The table that follows reports the mean nearest-neighbour distance and maximum atomic spin moment of 11 crystals of space group P4mm, each calculated with PBEsol in Quantum ESPRESSO.

```
crystal      mean nearest-neighbour distance (Å)  max. spin moment of an atom (μB)
Na2Mn2BiAs                                 2.771                             3.461
Fe2Ni3Pt3                                  2.519                             3.065
Fe3Ni3Pt2                                  2.537                             2.899
FeCo3Ni3Pt                                 2.476                             2.741
MnFeCo3Ni3                                 2.450                             2.691
MnFeCoNi                                   2.406                             2.342
Co2Ni3Pt3                                  2.505                             1.913
CoCuAg2                                    2.579                             1.727
Co3Pd3Sb2                                  2.618                             1.162
Ni3Pd2Pt3                                  2.573                             0.850
Ti2Ta2NiRu5                                2.616                             0.334
```

Within this table, the mean nearest-neighbour distance and the maximum atomic spin moment show no clear relation to each other. The mean nearest-neighbour distance ranges from 2.406 Å for MnFeCoNi up to 2.771 Å for Na2Mn2BiAs.